## Crystals that contain cobalt: longitudinal speed of sound, Debye temperature, volume per atom and Poisson's ratio

The table below covers 12 crystals that contain cobalt. The longitudinal speed of sound, Debye temperature, volume per atom and Poisson's ratio in it were calculated with PET-OMat-S, using UPET 0.3.1.

| crystal | longitudinal speed of sound (km/s) | elastic Debye temperature (K) | volume per atom (Å³) | Poisson's ratio |
|---|---|---|---|---|
| CoNiB2 (P2_1/m) | 7.73 | 682.91 | 7.9 | 0.31 |
| TiCo2MoSi2 (Pmc2_1) | 7.23 | 578.09 | 12.8 | 0.27 |
| MnGaCo2 (Heusler) | 6.18 | 500.45 | 11.5 | 0.28 |
| CoIrRu (I4mm) | 5.63 | 472.26 | 13.1 | 0.22 |
| AlCo4Mo (F-43m) | 6.17 | 464.89 | 11.8 | 0.32 |
| Ti5Co (R-3m) | 6.14 | 433.94 | 16.1 | 0.30 |
| CoCu3 (Pmmm) | 5.08 | 375.01 | 11.6 | 0.33 |
| Ga2Co (P4/mmm) | 4.93 | 360.29 | 14.6 | 0.30 |
| Fe2Co7Pt (P3m1) | 4.75 | 336.29 | 11.7 | 0.35 |
| Ti3AlCoNiRh2 (Amm2) | 5.35 | 304.42 | 14.0 | 0.40 |
| Ti2TaCo3 (Cm) | 4.94 | 303.64 | 13.7 | 0.38 |
| CoPt2Si6 (P-3m1) | 5.07 | 285.46 | 15.1 | 0.40 |

If you sort by Poisson's ratio, the Debye temperature mostly goes down, so a higher Poisson's ratio tends to come with a lower Debye temperature. Against the trend, CoNiB2 has a higher Poisson's ratio than CoIrRu, 0.31 against 0.22, and a Debye temperature that is higher, 682.91 K against 472.26 K.